**Formation energy, c-axis thermal expansion coefficient at 300 K and basal-plane Drude plasma energy of crystals of space group P-3m1**

Below are formation energy, c-axis thermal expansion coefficient at 300 K and basal-plane Drude plasma energy of 9 crystals of space group P-3m1, calculated with PBEsol using VASP 6.6.1. Only the mean atomic mass is not calculated. It is fixed by the formula.

```
crystal,mean atomic mass (u),formation energy (eV/atom),c-axis thermal expansion coefficient at 300 K (×10⁻⁶/K),basal-plane Drude plasma energy (eV)
In3Pd2,111.5,-0.50,11.5,6.06
Ti2TaC2N,52.5,-1.21,6.2,6.42
HfTaC2,95.9,-0.41,7.4,5.03
Zr2TaC2N,66.9,-1.24,6.6,6.19
InAg2Au,131.9,0.01,12.3,8.30
Hf2TaC2N,96.0,-1.29,6.3,6.35
Ga3Ni2,65.3,-0.46,10.4,5.93
Hf2TaC3,95.7,-0.95,5.0,5.18
Hf2TiC2N,73.8,-1.35,5.4,5.68
```

InAg2Au and Hf2TaC3 mark the two ends of the range in c-axis thermal expansion coefficient at 300 K, with 12.3 ×10⁻⁶/K and 5.0 ×10⁻⁶/K. On the whole, formation energy follows c-axis thermal expansion coefficient at 300 K: where the c-axis thermal expansion coefficient at 300 K is larger, the formation energy tends to be higher.

The trend does not hold for Hf2TaC2N and Hf2TaC3. Although the c-axis thermal expansion coefficient at 300 K of Hf2TaC2N is larger (6.3 ×10⁻⁶/K versus 5.0 ×10⁻⁶/K), its formation energy is lower (-1.29 eV/atom versus -0.95 eV/atom). Likewise, In3Pd2 has a larger c-axis thermal expansion coefficient at 300 K than HfTaC2, 11.5 ×10⁻⁶/K compared with 7.4 ×10⁻⁶/K, while its formation energy is lower, with -0.50 eV/atom for In3Pd2 and -0.41 eV/atom for HfTaC2. For the 6 entries that contain carbon, the mean c-axis thermal expansion coefficient at 300 K comes to 6.2 ×10⁻⁶/K, while the rest come to 11.4 ×10⁻⁶/K. The c-axis thermal expansion coefficient at 300 K changes without a fixed direction along Ti2TaC2N 6.2 ×10⁻⁶/K, Zr2TaC2N 6.6 ×10⁻⁶/K, Hf2TaC2N 6.3 ×10⁻⁶/K, in which a single element moves down its group. These results say nothing about whether every crystal here can be made. Some are known only on paper.